Calculated gap between filled and empty levels and maximum atomic spin moment of point defects in crystals that contain germanium

The gap between filled and empty levels and maximum atomic spin moment reported here for 18 point defects in crystals that contain germanium are calculated values. I obtained them with PBE+D3(BJ), as implemented in CP2K 2026.2, and list them in the table. The crystal structures were relaxed beforehand with PBE.

```
crystal     crystal structure                                             defect  gap between filled and empty levels (eV)  max. spin moment of an atom (μB)
GeS2                        –                Ge vacancy, sheet, cell of 35 atoms                                     0.495                             0.628
Si2GeO6                    C2                         Bi-doped, cell of 36 atoms                                     0.612                             0.266
GeSeS                       –                 S vacancy, sheet, cell of 35 atoms                                     0.000                             0.000
SiGeO4                 C222_1                   F interstitial, cell of 25 atoms                                     0.477                             0.592
Si3Ge3N8                 P31c                         Sb-doped, cell of 28 atoms                                     0.255                             0.429
In2Ge2O7                 C2/m                         Pb-doped, cell of 33 atoms                                     0.000                             0.293
Si5GeN8                   I-4                          C-doped, cell of 28 atoms                                     1.091                             0.807
Si4GeC5                    Cm          C vacancy (site 3 of 5), cell of 29 atoms                                     0.000                             0.361
La3CuGeSe7               P6_3  Cu-on-Se antisite (site 1 of 3), cell of 24 atoms                                     0.000                             0.224
SiGe5N8                    Pm          N vacancy (site 1 of 8), cell of 27 atoms                                     0.035                             0.319
ZnGeO3                    R-3                                           12.5% Ga                                     0.000                             0.093
GeSe                        –                  Sb-doped, sheet, cell of 32 atoms                                     0.493                             0.596
KAgGeF6                 F-43m                         Sb-doped, cell of 36 atoms                                     0.122                             0.423
GeC                  wurtzite                   H interstitial, cell of 49 atoms                                     0.303                             0.511
Si2GeN4                    Pm         Si vacancy (site 4 of 4), cell of 27 atoms                                     0.000                             0.000
Ge3N4                    P31c                          C-doped, cell of 28 atoms                                     1.155                             0.841
GeO2                 P4_2/mnm                   F interstitial, cell of 25 atoms                                     1.161                             0.695
GeSnO4                   Cmmm                   F interstitial, cell of 25 atoms                                     0.900                             0.758
```

I observe a general tendency for the gap between filled and empty levels to be larger in crystals whose maximum atomic spin moment is larger, with some exceptions. This does not hold for Sb-doped Si3Ge3N8 and Bi-doped Si2GeO6. Although Sb-doped Si3Ge3N8 has the larger maximum atomic spin moment (0.429 μB against 0.266 μB), its gap between filled and empty levels (0.255 eV) is smaller than that of Bi-doped Si2GeO6 (0.612 eV).